**Point defects in crystals that contain molybdenum compared by density of states near the Fermi level, distance to the site's neighbours and change in volume per atom**

This entry collects calculated values of the density of states near the Fermi level, distance to the site's neighbours and change in volume per atom for 10 point defects in crystals that contain molybdenum. All calculations were carried out in VASP at the PBEsol level.

| crystal | crystal structure | defect | DOS within 0.4 eV of the Fermi level (states/eV per atom) | mean distance to neighbours (Å) | change in volume (%) |
|---|---|---|---|---|---|
| ReMo3 | P4/mmm | 4.17% Ta | 0.804 | 2.722 | 0.4 |
| TiMoN | I4_1md | 10% Bi | 0.680 | 2.517 | 4.7 |
| CrMoN2 | P6_3/mmc | 12.5% Ti | 0.576 | 2.140 | -0.4 |
| CrMoC2 | P6_3/mmc | 25% Co | 0.570 | 2.000 | -0.6 |
| MoN | P6_3mc | 4.17% B | 0.433 | 2.177 | 0.4 |
| MoSiO4 | Cmmm | 25% F | 0.384 | 2.056 | 5.6 |
| TiMoN2 | P-3m1 | Sn-doped, cell of 36 atoms | 0.357 | 2.211 | 1.8 |
| Nb3MoN4 | Pmm2 | 8.33% Sb | 0.283 | 2.369 | 1.8 |
| Al5CuWMo | P4/mmm | Co-doped, cell of 32 atoms | 0.229 | 2.735 | -0.9 |
| AlMoB | Cmcm | 25% Ga | 0.229 | 2.332 | -0.1 |

Comparing the density of states near the Fermi level with the change in volume per atom across the table reveals no evident trend.